For this sheet I ran PBEsol calculations in the unnamed code on 6 point defects in crystals that contain carbon. The table gives the resulting density of states near the Fermi level, outward shift of the neighbours, defect formation energy and maximum shift of a host atom.

\begin{tabular}{lrrrrrr}
\hline
crystal & crystal structure & defect & DOS within 0.4 eV of the Fermi level (states/eV per atom) & mean outward shift of neighbours (Å) & defect formation energy (eV) & max. shift of a host atom (Å) \\
\hline
Si2Ge3C & P3m1 & Ge-on-C antisite, cell of 54 atoms & 0.1 & 0.297 & -2.32 & 0.3 \\
Si3Ge3SnC & Pmm2 & Ge-on-Sn antisite, cell of 32 atoms & 0.2 & -0.147 & -0.34 & 0.2 \\
Hf2Ti2C3N & R-3m & Ti vacancy, cell of 31 atoms & 0.2 & 0.092 & 7.18 & 0.1 \\
VSiC2 & P3m1 & C vacancy (site 1 of 6), cell of 47 atoms & 0.4 & -0.189 & 0.95 & 0.2 \\
Ta2CN & Cmc2\_1 & Ta vacancy, cell of 31 atoms & 0.5 & 0.147 & 4.47 & 0.2 \\
Ta2Nb4C3 & Cm & Ta vacancy (site 2 of 2), cell of 26 atoms & 0.5 & 0.084 & 5.19 & 0.1 \\
\hline
\end{tabular}

In most cases, the crystal with the higher defect formation energy has the smaller maximum shift of a host atom. Split into two groups, the table gives a mean defect formation energy of −0.57 eV for the 3 crystals that contain silicon and 5.61 eV for all others. In this table the Ti vacancy in Hf2Ti2C3N has the highest defect formation energy, 7.18 eV, and the Ge-on-C antisite in Si2Ge3C the lowest, −2.32 eV.

For these neutral defects, the energies assume that atoms are exchanged with the pure elements.